Results for cadmium-doped crystals: change in volume per atom and maximum gap near the Fermi level

This table holds calculated change in volume per atom and maximum gap near the Fermi level for 9 cadmium-doped crystals. The calculations used r2SCAN and were run in the unnamed code.

```
crystal,crystal structure,defect,change in volume (%),max. gap near the Fermi level (eV)
CuInS2,P-4m2,"Cd-doped, cell of 32 atoms",0.0,0.5
PbTe,rock salt,"Cd-doped, cell of 32 atoms",-1.1,0.7
GaN,zinc blende,"Cd-doped, cell of 32 atoms",2.2,1.9
Sc3In2N5,C2/m,"Cd-doped, cell of 30 atoms",0.3,2.0
ZnGa2S4,P-42m,"Cd-doped, cell of 28 atoms",2.2,2.4
ZnAg2I4,Pmn2_1,"Cd-doped, cell of 28 atoms",1.2,2.5
Al2GaB2N5,R3m,"Cd-doped, cell of 40 atoms",1.9,2.7
SrAl4O7,C2/c,"Cd-doped, cell of 48 atoms",2.4,3.5
GaF3,R-3c,"Cd-doped, cell of 32 atoms",2.9,5.5
```

Where the maximum gap near the Fermi level is larger, the change in volume per atom is mostly larger too. Compare Cd-doped ZnAg2I4 with Cd-doped GaN. The maximum gap near the Fermi level is 2.5 eV for Cd-doped ZnAg2I4 and 1.9 eV for Cd-doped GaN. The change in volume per atom is 1.2 % for Cd-doped ZnAg2I4 and 2.2 % for Cd-doped GaN, so Cd-doped ZnAg2I4 has the smaller change in volume per atom despite its larger maximum gap near the Fermi level. For Cd-doped GaF3 the change in volume per atom is 2.9 %, the largest value here. For Cd-doped PbTe it is −1.1 %, the smallest value.